Calculated band gap, electron affinity and ionisation energy of films that contain tellurium

Using rSCAN as implemented in VASP, we obtain the band gap, electron affinity and ionisation energy of 10 films that contain tellurium, shown in the table. The calculations start from structures relaxed with PBE.

```
crystal            crystal structure    film  band gap (eV)  electron affinity (eV)  ionisation energy (eV)
Sb2Te2Se(010)                     Pm  10.5 Å          0.354                   4.696                     5.0
GeSnTeS(010)                      Cm   8.4 Å          0.995                   3.977                     5.0
MgHg2Te2Se(100)                I-4m2   6.9 Å          1.034                   4.435                     5.5
Ge2SnTe2Se(11-20)               P3m1   8.5 Å          0.868                   4.117                     5.0
RuTeSe(100)                   Pmn2_1   9.9 Å          0.174                   4.931                     5.1
Ba2Te3(110)                   I4_1md   7.0 Å          0.912                   3.448                     4.4
MgTe(110)                zinc blende  16.1 Å          2.929                   3.235                     6.2
TlMo3Te3(0001)                P6_3/m   9.2 Å          0.191                   4.443                     4.6
KInTe2(101)                   I4/mcm   8.5 Å          1.615                   3.413                     5.0
HgCdTe2(11-20)                   R3m   9.4 Å          1.173                   4.249                     5.4
```

The largest electron affinity belongs to RuTeSe(100), with 4.931 eV. At the other end, the electron affinity of MgTe(110) is smallest, with 3.235 eV. In most cases, the crystal with the larger band gap has the smaller electron affinity. The tendency does not hold for HgCdTe2(11-20) and Ba2Te3(110). With a band gap of 1.173 eV, HgCdTe2(11-20) exceeds Ba2Te3(110) (0.912 eV) in this respect, but its electron affinity of 4.249 eV is larger than that of Ba2Te3(110), which is 3.448 eV.